### Crystals that contain magnesium: elastic constant C33, density and elastic constant C13

This table holds the elastic constant C33, density and elastic constant C13 of 12 crystals that contain magnesium. The numbers come from SevenNet-0 calculations run in SevenNet 0.13.0.

| crystal | structure | C33 (GPa) | density (g/cm³) | C13 (GPa) |
|---|---|---|---|---|
| Mg2HfGeO6 | R3 | 215.6 | 6.0 | 79.1 |
| Mg2Ni3N | R-3m | 332.3 | 5.8 | 101.4 |
| MgAg | P3m1 | 97.3 | 5.6 | 40.9 |
| MgZn2SnO4 | P-42m | 116.7 | 5.0 | 89.0 |
| MgGa2Te4 | I-4 | 33.7 | 4.8 | 18.6 |
| MgCu2SeS2 | P3m1 | 88.7 | 4.0 | 49.0 |
| Mg3HgSeS3 | P3m1 | 81.0 | 3.7 | 32.0 |
| Mg2Zn3Se2S3 | R3m | 107.0 | 3.6 | 37.5 |
| Mg8As4Br3Cl | R-3m | 76.2 | 3.5 | 20.6 |
| Mg2GaAgS4 | I-42m | 68.1 | 3.2 | 46.8 |
| Mg6ZnSn | P4/mmm | 54.2 | 3.2 | 33.7 |
| KMg4AsO3 | P-6m2 | 45.8 | 2.5 | 19.3 |

Compare the elastic constant C13 and elastic constant C33 columns. Mostly, where the elastic constant C13 is higher, the elastic constant C33 is higher too. Not all crystals follow it. MgCu2SeS2 has a higher elastic constant C13 than Mg2Zn3Se2S3, 49.0 GPa versus 37.5 GPa. Its elastic constant C33, however, is lower: 88.7 GPa versus 107.0 GPa. Of all crystals in the table, Mg2Ni3N has the highest elastic constant C13 (101.4 GPa). MgGa2Te4 has the lowest elastic constant C13 (18.6 GPa).